**Crystals that contain fluorine and their calculated band gap and formation energy**

This entry collects the band gap and formation energy of 7 crystals that contain fluorine. The values are results of PBE calculations performed with GPAW 26.7.0.

```
crystal      structure  band gap (eV)  formation energy (eV/atom)
RbNa3Mg4F12      Im-3m            6.2                      -3.184
Ca2PF             R-3m            1.2                      -2.006
Ti2Ni2As3F3         R3            0.0                      -1.188
Ag2BrF            Pmmn            0.0                      -0.657
BaSrCa4F12        C2/m            6.8                      -3.868
BaSrF4          P4/nmm            6.6                      -3.873
CsBiF6             R-3            3.0                      -2.247
```

At the upper end of the range in formation energy stands Ag2BrF, with -0.657 eV/atom. At the lower end stands BaSrF4, with -3.873 eV/atom. Taken as a whole, the table shows a smaller band gap for crystals whose formation energy is higher. An exception is found in BaSrCa4F12 and BaSrF4. The formation energy of BaSrCa4F12 is higher (-3.868 eV/atom against -3.873 eV/atom), but its band gap, at 6.8 eV, is larger than that of BaSrF4, at 6.6 eV. As a rule, PBE yields band gaps that are smaller than the measured ones. The present calculations say nothing about whether each of these crystals can be made, and a number of them remain hypothetical.